# Change in volume per atom, maximum gap near the Fermi level and distance to the site's neighbours computed for a set of point defects in crystals that contain silicon

The table lists the change in volume per atom, maximum gap near the Fermi level and distance to the site's neighbours of 7 point defects in crystals that contain silicon, calculated with AM05 in VASP.

| crystal | crystal structure | defect | change in volume (%) | max. gap near the Fermi level (eV) | mean distance to neighbours (Å) |
|---|---|---|---|---|---|
| Si3N4 | I-43d | O-doped, cell of 28 atoms | 0.779 | 3.71 | 1.82 |
| Si2GeN4 | R3m | O-doped, cell of 28 atoms | 1.457 | 1.78 | 1.95 |
| SiSn6O8 | F-43m | 16.7% Ge | -2.150 | 1.57 | 1.88 |
| TiSiO4 | Cmmm | 6.25% F | 0.829 | 1.28 | 2.06 |
| Si | diamond | 1.85% P | -0.434 | 0.44 | 2.35 |
| SiGe2 | C2/m | B-doped, cell of 24 atoms | -4.207 | 0.30 | 2.13 |
| Si7Ge5 | R3 | Sb-doped, cell of 24 atoms | 2.093 | 0.27 | 2.60 |

No clear relation between distance to the site's neighbours and change in volume per atom was seen in this table. Of all entries, the change in volume per atom of Sb-doped Si7Ge5 was largest (2.093 %), and that of B-doped SiGe2 was smallest (-4.207 %).